This table gathers the ionisation energy and band gap of 13 films that contain gold, all computed at the PBEsol level with GPAW 26.7.0.

```
crystal,crystal structure,film,ionisation energy (eV),band gap (eV)
RbAuS(100),–,"10 Å, Au at the surface",4.22,1.86
AuBiO3(010),Ama2,13.2 Å,5.44,0.78
InAuSe2(11-20),R3m,6.5 Å,4.96,0.36
RbAuO(110),I4/mmm,14.0 Å,3.29,1.47
Li2AlAuAs2(11-20),R3m,8.5 Å,4.10,0.55
NaAuSe(11-20),P6_3/mmc,6.6 Å,5.16,1.26
AgAuI2(11-20),R3m,4.6 Å,4.97,1.56
AlAuTe2(11-20),R3m,4.5 Å,5.49,1.95
LiAuTe4(010),P2/c,8.8 Å,4.29,0.64
AuGe2SbTe5(11-20),P3m1,4.2 Å,4.34,0.41
Li3AuS2(010),Ibam,11.2 Å,4.17,2.06
GaAuTeSe(11-20),R3m,6.4 Å,4.95,0.32
AgAuS(100),Cmcm,4.5 Å,5.21,2.05
```

- Among these crystals, AlAuTe2(11-20) has the highest ionisation energy, at 5.49 eV, and RbAuO(110) the lowest, at 3.29 eV.
- The ionisation energy does not appear to follow the band gap in any recognisable way here.
- Averaged over the 3 crystals that contain lithium, the ionisation energy is 4.19 eV. For the remainder, the average is 4.80 eV.
- Li3AuS2(010) and AgAuS(100) have nearly the same band gap, 2.06 eV and 2.05 eV, but clearly different ionisation energies: 4.17 eV and 5.21 eV.